The table below lists the density of states near the Fermi level and lattice parameter a of 7 crystals of space group P4/mmm that contain ruthenium, which I calculated with rSCAN in VASP.

| crystal | DOS within 0.2 eV of the Fermi level (states/eV per atom) | a (Å) |
|---|---|---|
| NiRu | 1.23 | 2.5736 |
| NbRu | 1.12 | 3.0512 |
| TaCoRu2 | 1.03 | 3.7903 |
| NbCoRu2 | 1.03 | 3.7946 |
| CoNiRu2 | 0.91 | 2.9775 |
| TaNbRu2 | 0.81 | 3.0461 |
| CoRu2W | 0.79 | 3.7601 |

The lattice parameter a ranges from 2.5736 Å for NiRu to 3.7946 Å for NbCoRu2. I see no clear relation between lattice parameter a and density of states near the Fermi level in this table. NbRu and TaNbRu2 have nearly the same lattice parameter a (3.0512 Å and 3.0461 Å) but clearly different densities of states near the Fermi level (1.12 states/eV per atom and 0.81 states/eV per atom). Averaged over the 4 crystals that contain cobalt, the lattice parameter a is 3.5806 Å, against 2.8903 Å for the rest.